**Crystals of space group P-6m2 that contain nitrogen: densities of states near the Fermi level**

The table lists the densities of states near the Fermi level of 10 crystals of space group P-6m2 that contain nitrogen, calculated with PBEsol in GPAW. The crystal structures used here had previously been relaxed with PBE. The mean atomic mass is not a result of the calculations but follows directly from the chemical formula.

```
crystal    DOS within 0.2 eV of the Fermi level (states/eV per atom)  mean atomic mass (u)
VW4N5                                                          0.455                 85.63
ZrMoN2                                                         0.543                 53.80
ZrVN2                                                          0.509                 42.55
HfWN2                                                          0.162                 97.59
NbMoN2                                                         0.456                 54.22
TiMo3N4                                                        0.453                 48.97
HfNbN2                                                         0.348                 74.85
La2TaNbN4                                                      0.148                 75.96
NbCrN2                                                         0.666                 43.23
TiMoN2                                                         0.480                 42.96
```

Among these crystals, NbCrN2 has the highest density of states near the Fermi level (0.666 states/eV per atom) and La2TaNbN4 the lowest density of states near the Fermi level (0.148 states/eV per atom). A higher density of states near the Fermi level is, for most entries, accompanied by a lower mean atomic mass. One exception concerns VW4N5 and HfNbN2. The density of states near the Fermi level is higher for VW4N5 (0.455 states/eV per atom) than for HfNbN2 (0.348 states/eV per atom), whereas the mean atomic mass is higher for VW4N5 (85.63 u) than for HfNbN2 (74.85 u). For VW4N5 and NbMoN2, the density of states near the Fermi level is almost the same (0.455 states/eV per atom versus 0.456 states/eV per atom), whereas the mean atomic mass differs clearly (85.63 u versus 54.22 u).